Below are the defect formation energy and maximum shift of a host atom of 13 point defects in crystals that contain lead. Every value was computed with PET-OMAD-S using UPET.

| crystal | crystal structure | defect | defect formation energy (eV) | max. shift of a host atom (Å) |
|---|---|---|---|---|
| Ba2CaNb4PbO12 | I4/mmm | Pb-on-Ba antisite, cell of 40 atoms | 4.324 | 0.4 |
| SiPbC2 | R3m | Pb-on-Si antisite, −1% biaxial strain in the (0001) plane, cell of 28 atoms | 2.500 | 0.3 |
| SnPbSeS | R3m | Pb-on-S antisite, cell of 28 atoms | 2.208 | 0.1 |
| Pb5SeS4 | R-3m | S vacancy (site 1 of 2), cell of 29 atoms | 2.093 | 0.1 |
| Pb4Te3Se | R-3m | Se vacancy, cell of 31 atoms | 1.986 | 0.2 |
| SnPbSe2 | Cm | Se-on-Pb antisite (site 3 of 3), cell of 24 atoms | 1.919 | 0.2 |
| Sn3Pb3Te2SeS3 | Cm | S vacancy (site 1 of 2), cell of 35 atoms | 1.830 | 0.3 |
| Pb3TeSe2 | Immm | Se-on-Pb antisite (site 1 of 2), cell of 30 atoms | 1.727 | 0.3 |
| Na2Au2GePb | Cm | Na vacancy (site 2 of 2), cell of 23 atoms | 1.329 | 0.1 |
| SnPb3Se4 | Pm-3m | Sn vacancy, cell of 31 atoms | 1.206 | 0.1 |
| PdPb2 | I4/mcm | Pb vacancy, cell of 23 atoms | 0.906 | 0.3 |
| Pb4TeSe3 | Pm-3m | H interstitial, cell of 33 atoms | 0.866 | 0.4 |
| CdPbSeS | R3m | Se-on-S antisite, cell of 28 atoms | 0.090 | 0.1 |

The table shows no clear relationship between the defect formation energy and the maximum shift of a host atom. The defect formation energy is highest for the Pb-on-Ba antisite in Ba2CaNb4PbO12 and lowest for the Se-on-S antisite in CdPbSeS, at 4.324 eV and 0.090 eV respectively.

These are neutral defects. Their energies assume that atoms are exchanged with the pure elements.